**Crystals that contain copper: formation energy and mean nearest-neighbour distance**

Calculations with the unnamed plane-wave code at the r2SCAN level furnish the formation energy and mean nearest-neighbour distance of the 13 crystals that contain copper collected in the following table. The mean atomic mass requires no calculation, being determined by the composition.

```
crystal      structure  formation energy (eV/atom)  mean nearest-neighbour distance (Å)  mean atomic mass (u)
In2CuO4         spinel                     −1.3605                                 2.07                    51
Na3LiCu4O4        Imm2                     −1.1207                                 1.96                    33
AlTlCu2SeS3         P1                     −0.6140                                 2.34                    67
Y4In3Cu          Im-3m                     −0.4975                                 3.21                    95
ZnCuAgSnSe4        I-4                     −0.4419                                 2.46                    84
BaCu4As2          R-3m                     −0.4028                                 2.57                    77
ErYCu2         Heusler                     −0.3530                                 2.98                    96
InCu2BSe4          I-4                     −0.3448                                 2.24                    71
TiCuRhW           P4mm                     −0.1553                                 2.61                   100
Cu2AuPdSn2      P4/nmm                     −0.1436                                 2.66                   111
SrZn2Cu3        P6/mmm                     −0.1413                                 2.63                    68
Ti2CoCu         P2_1/m                     −0.0844                                 2.43                    55
Cu5Au5Sn2         P2_1                      0.0051                                 2.63                   128
```

- No crystal in the table exceeds Y4In3Cu in mean nearest-neighbour distance (3.21 Å), and none falls below Na3LiCu4O4 (1.96 Å).
- Taken as a whole, the table shows the mean nearest-neighbour distance increasing with the mean atomic mass, albeit not in every case.
- Compare Cu5Au5Sn2 with Y4In3Cu. With 128 u against 95 u, Cu5Au5Sn2 has a higher mean atomic mass, yet its mean nearest-neighbour distance of 2.63 Å is smaller than the 3.21 Å of Y4In3Cu.
- The tendency is also broken by ZnCuAgSnSe4 and SrZn2Cu3. Of the two, ZnCuAgSnSe4 has the higher mean atomic mass, 84 u as against 68 u, while its mean nearest-neighbour distance (2.46 Å) is nonetheless smaller than that of SrZn2Cu3 (2.63 Å).